Volume per atom, band gap and formation energy computed for crystals that contain sodium

Calculated values of volume per atom, band gap and formation energy for 10 crystals that contain sodium follow. Method: PBEsol, program: VASP. Mean atomic mass comes from the formula, not from the calculations. Some of these crystals exist only on paper, and calculations of this kind do not show which of them can be made.

<table>
<tr><th>crystal</th><th>structure</th><th>volume per atom (Å³)</th><th>mean atomic mass (u)</th><th>band gap (eV)</th><th>formation energy (eV/atom)</th></tr>
<tr><td>Na2ScInF6</td><td>Fm-3m</td><td>17.95</td><td>32</td><td>2.4</td><td>-2.8133</td></tr>
<tr><td>NaLaTi2O6</td><td>Amm2</td><td>11.56</td><td>35</td><td>1.9</td><td>-3.1653</td></tr>
<tr><td>BaNaTiNbO6</td><td>F-43m</td><td>12.38</td><td>40</td><td>1.7</td><td>-2.9191</td></tr>
<tr><td>Na3CuO3</td><td>P4_2/mnm</td><td>13.30</td><td>26</td><td>1.2</td><td>-1.1797</td></tr>
<tr><td>NaPt2S3</td><td>R-3m</td><td>20.32</td><td>85</td><td>1.0</td><td>-0.6413</td></tr>
<tr><td>KNa5Au2O2</td><td>I4/mmm</td><td>20.28</td><td>58</td><td>0.9</td><td>-0.7505</td></tr>
<tr><td>Na2PF</td><td>P3</td><td>18.63</td><td>24</td><td>0.0</td><td>-1.2050</td></tr>
<tr><td>NaPb</td><td>CsCl type</td><td>27.07</td><td>115</td><td>0.0</td><td>-0.1218</td></tr>
<tr><td>NaS3N</td><td>R-3c</td><td>18.31</td><td>27</td><td>0.0</td><td>0.0249</td></tr>
<tr><td>NaSn2</td><td>I4/mmm</td><td>26.94</td><td>87</td><td>0.0</td><td>-0.1341</td></tr>
</table>

As a rule, the entries with higher formation energies also show larger volumes per atom. Counterexample: NaS3N, formation energy 0.0249 eV/atom, volume per atom 18.31 Å³, against NaPt2S3, formation energy -0.6413 eV/atom, volume per atom 20.32 Å³. The formation energy is higher for NaS3N, the volume per atom smaller.